The table below has 9 crystals that contain zinc in it. The columns are mean nearest-neighbour distance and Poisson's ratio. None of it is measured. It all comes from PET-OMAD-S+D3(BJ) runs in UPET.

```
crystal     structure  mean nearest-neighbour distance (Å)  Poisson's ratio
Zn3AlGaN4          Cc                                 1.87             0.37
Zn2Cd2TeS3       P3m1                                 2.41             0.37
MgZn2SeS2       I-4m2                                 2.35             0.34
Zn6TeSe3S2         C2                                 2.35             0.32
Zn6Te2Se3S         C2                                 2.40             0.32
Zn4Te3Se         Pmm2                                 2.51             0.31
ZnGeSb2         I-42d                                 2.59             0.30
MgZnSi2S6          P1                                 2.14             0.30
ZnBeS2         Pmc2_1                                 2.13             0.28
```

Sort by the Poisson's ratio and look at the mean nearest-neighbour distance. It jumps around. No clear relation.